# Computed substitution energy and distance to the site's neighbours, point defects in crystals that contain arsenic

Scope: 10 point defects in crystals that contain arsenic. Quantities: substitution energy and distance to the site's neighbours. Method: PBEsol, run in GPAW.

```
crystal	crystal structure	defect	substitution energy (eV)	mean distance to neighbours (Å)
WAsBr	–	Te-doped, sheet, cell of 36 atoms	-0.145	2.73
GaBAs2	R3m	Sn-doped, cell of 28 atoms	1.606	2.54
Nb6As5P	C2	S-doped, cell of 36 atoms	-0.870	2.56
Al4SbAs2P	Pmm2	Se-doped, cell of 32 atoms	0.574	2.56
Ga2InSb2As	P3m1	Sn-doped, cell of 24 atoms	0.433	2.70
Al3As2P	I-4m2	Zn-doped, cell of 30 atoms	1.381	2.41
Al4AsP3	R3m	S-doped, cell of 32 atoms	-0.230	2.44
Ga8SbAs7	R3m	Pb-doped, cell of 48 atoms	1.444	2.72
AlGa2As3	I-4m2	Ge-doped, −1.2% biaxial strain in the (001) plane, cell of 30 atoms	1.395	2.49
AlGa2In2As5	R3m	Sn-doped, cell of 30 atoms	0.677	2.62
```

The substitution energy is highest for Sn-doped GaBAs2, at 1.606 eV, and lowest for S-doped Nb6As5P, at -0.870 eV. For these crystals, the substitution energy is not a useful indicator of the distance to the site's neighbours. The 5 crystals that contain gallium have a mean substitution energy of 1.111 eV. The others average 0.142 eV. Each defect is neutral, and its energy is taken with respect to the pure elements as the source or sink of atoms.